## Crystals of space group P3m1: elastic constant C12, elastic constant C13, elastic constant C11 and shear modulus

The table lists the elastic constant C12, elastic constant C13, elastic constant C11 and shear modulus of 14 crystals of space group P3m1. All values were calculated with PBE in CP2K 2026.2.

| crystal | C12 (GPa) | C13 (GPa) | C11 (GPa) | shear modulus (GPa) |
|---|---|---|---|---|
| Ge3Sn2Pb3 | 26 | 21 | 53.8 | 15 |
| Cd2HgTe2S | 29 | 26 | 58.9 | 13 |
| GaInAs2 | 35 | 26 | 93.1 | 29 |
| Cd4TeSeS2 | 36 | 31 | 64.0 | 14 |
| Hg2SeS | 39 | 31 | 65.8 | 14 |
| CdHg2S3 | 41 | 35 | 78.3 | 16 |
| Al3AsP2 | 46 | 37 | 145.6 | 46 |
| ScGaAsN | 77 | 41 | 168.2 | 38 |
| AlIn2P2N | 52 | 45 | 132.8 | 37 |
| Al2GaP2N | 66 | 47 | 158.4 | 51 |
| In2PN | 57 | 47 | 115.5 | 31 |
| B2PN | 91 | 52 | 449.5 | 188 |
| WSiC2 | 126 | 119 | 406.5 | 116 |
| NbCrCN | 199 | 159 | 533.5 | 203 |

- In most cases, the crystal with the higher shear modulus also has the higher elastic constant C11.
- Ge3Sn2Pb3 and Cd4TeSeS2 go against this tendency. The shear modulus of Ge3Sn2Pb3 is higher, at 15 GPa against 14 GPa. Yet its elastic constant C11 is lower, at 53.8 GPa against 64.0 GPa.
- The elastic constant C11 ranges from 53.8 GPa for Ge3Sn2Pb3 to 533.5 GPa for NbCrCN.